For 8 crystals that contain tungsten, the volume per atom and formation energy given below were obtained from LDA calculations carried out in SIESTA.

```json
[
  {"crystal": "WN (WC type)", "volume per atom (Å³)": 9.9, "formation energy (eV/atom)": -0.73},
  {"crystal": "HfTa2W2C5 (C2/m)", "volume per atom (Å³)": 10.7, "formation energy (eV/atom)": -0.50},
  {"crystal": "WN (zinc blende)", "volume per atom (Å³)": 12.2, "formation energy (eV/atom)": -0.35},
  {"crystal": "TaWSiC (R3m)", "volume per atom (Å³)": 13.1, "formation energy (eV/atom)": -0.21},
  {"crystal": "W2MoO9 (P-3m1)", "volume per atom (Å³)": 13.5, "formation energy (eV/atom)": -2.42},
  {"crystal": "Pt3Ru3W2 (P-6m2)", "volume per atom (Å³)": 14.2, "formation energy (eV/atom)": -0.20},
  {"crystal": "Zr2TiWSi4 (Pm)", "volume per atom (Å³)": 15.4, "formation energy (eV/atom)": -0.70},
  {"crystal": "WMoSe4 (Pmn2_1)", "volume per atom (Å³)": 20.1, "formation energy (eV/atom)": -0.52}
]
```

The largest volume per atom in the table belongs to WMoSe4 (20.1 Å³), the smallest volume per atom to WN (WC type) (9.9 Å³). Neither a rising nor a falling trend of the formation energy with the volume per atom can be identified in these data. With LDA, volumes usually come out slightly too small, and densities correspondingly slightly too high.